### Linear thermal expansion coefficient at 300 K, bulk modulus, heat capacity at 300 K and Young's modulus for a set of crystals of space group P4/nmm that contain arsenic

The table below lists the linear thermal expansion coefficient at 300 K, bulk modulus, heat capacity at 300 K and Young's modulus of 11 crystals of space group P4/nmm that contain arsenic. All values were calculated with PBEsol in VASP 6.6.1.

```
crystal,linear thermal expansion at 300 K (×10⁻⁶/K),bulk modulus (GPa),isobaric heat capacity at 300 K (J/(K·mol of atoms)),Young's modulus (GPa)
KCdAs,22.43,29.7,24.9,43
NaMgAs,23.25,35.4,24.1,53
NaZnAs,22.19,42.7,24.6,60
NaFeAs,15.46,51.9,23.6,85
LiBeAs,18.94,56.5,21.5,91
SrZnAsF,16.63,59.8,24.0,84
CaZnAsF,17.34,65.1,23.8,85
YCuAs2,13.71,99.8,24.5,146
ScCuAs2,14.02,105.6,24.3,143
TaSiAs,7.04,174.5,22.6,274
MoSiAs,10.00,177.7,23.1,230
```

The bulk modulus is highest for MoSiAs (177.7 GPa) and lowest for KCdAs (29.7 GPa). Crystals with a higher Young's modulus mostly have a higher bulk modulus as well, though this is a tendency and not a strict rule. NaFeAs and SrZnAsF go against this trend. NaFeAs has the higher Young's modulus of the two (85 GPa against 84 GPa), yet its bulk modulus (51.9 GPa) is lower than that of SrZnAsF (59.8 GPa).